**Maximum zone-centre phonon frequency without LO shift and Poisson's ratio of crystals that contain copper**

The following table covers 12 crystals that contain copper and gives their maximum zone-centre phonon frequency without LO shift and Poisson's ratio as calculated with PBEsol in the unnamed code.

| crystal | structure | max. phonon at Γ, no LO shift (cm⁻¹) | Poisson's ratio |
|---|---|---|---|
| AlGa2Cu3O6 | C2/m | 721 | 0.3236 |
| TaAlNiCu | P4mm | 309 | 0.3348 |
| InNi2Cu | I4/mmm | 253 | 0.3366 |
| AlCuAg | half-Heusler | 243 | 0.4562 |
| TiAlCuAg | P4mm | 309 | 0.3231 |
| Cu2AgAu | I4/mmm | 210 | 0.3867 |
| AlCuO2 | P6_3/mmc | 835 | 0.3018 |
| InCu2N | R-3m | 339 | 0.3779 |
| FeCu3 | Cu3Au type | 255 | 0.3939 |
| AlCuW | Imma | 560 | 0.2477 |
| CdCu2SiSe4 | Ama2 | 366 | 0.3652 |
| Cu2GeTeS2 | Imm2 | 362 | 0.3154 |

In general, where the Poisson's ratio is higher, the maximum zone-centre phonon frequency without LO shift is lower. One exception is CdCu2SiSe4 compared with TiAlCuAg. Its Poisson's ratio is higher (0.3652 against 0.3231), while its maximum zone-centre phonon frequency without LO shift is higher (366 cm⁻¹ against 309 cm⁻¹). The pair of AlGa2Cu3O6 and Cu2GeTeS2 likewise runs against the trend. Although AlGa2Cu3O6 has a higher Poisson's ratio (0.3236, against 0.3154), its maximum zone-centre phonon frequency without LO shift is higher, at 721 cm⁻¹ compared with 362 cm⁻¹ for Cu2GeTeS2. With a Poisson's ratio of 0.3236 for AlGa2Cu3O6 and 0.3231 for TiAlCuAg, the two match closely, yet their maximum zone-centre phonon frequencies without LO shift differ clearly: 721 cm⁻¹ against 309 cm⁻¹. For the 6 crystals that contain aluminium, the maximum zone-centre phonon frequency without LO shift averages 496 cm⁻¹. The rest average 298 cm⁻¹. AlCuO2 has the highest maximum zone-centre phonon frequency without LO shift in the table, at 835 cm⁻¹, and Cu2AgAu the lowest, at 210 cm⁻¹.